This table covers 12 crystals that contain zirconium. For each of them it gives the maximum zone-centre phonon frequency without LO shift and birefringence. The values come from PBEsol calculations run in the unnamed plane-wave code.

```
crystal             max. phonon at Γ, no LO shift (cm⁻¹)  birefringence, extraordinary less ordinary index
ZrSiO4 (I4_1/amd)                                 994.07                                            0.0569
ZrSi2N4 (R3m)                                     917.50                                            0.2759
Sr2ZrTiO6 (Fm-3m)                                 845.00                                            0.0000
BaSrZr2O6 (Fm-3m)                                 823.84                                            0.0000
BaZr2PbO6 (I-42m)                                 780.84                                            0.0328
Zr3N4 (Fd-3m)                                     775.74                                            0.0000
ZrGeO4 (I4_1/a)                                   765.73                                           −0.0644
Zr2GeSnO8 (I-4)                                   736.32                                           −0.0757
Zr3TiO8 (I-42m)                                   729.71                                           −0.1450
ZrHf3O8 (P-42m)                                   710.66                                           −0.1154
Ba2ZrGeO6 (P4/mmm)                                702.72                                           −0.0278
ZrHfO4 (I4_1/a)                                   694.16                                           −0.1218
```

No crystal in the table exceeds the maximum zone-centre phonon frequency without LO shift of ZrSiO4, which is 994.07 cm⁻¹. None falls below that of ZrHfO4, which is 694.16 cm⁻¹. The birefringence and the maximum zone-centre phonon frequency without LO shift tend to rise together. This holds for most, though not necessarily all, entries. BaZr2PbO6 does not fit this pattern when set beside Sr2ZrTiO6. Its birefringence is higher, 0.0328 against 0.0000. Its maximum zone-centre phonon frequency without LO shift is lower, 780.84 cm⁻¹ against 845.00 cm⁻¹.

Limitation: the calculations say nothing about whether the crystals can be made. Some exist only on paper.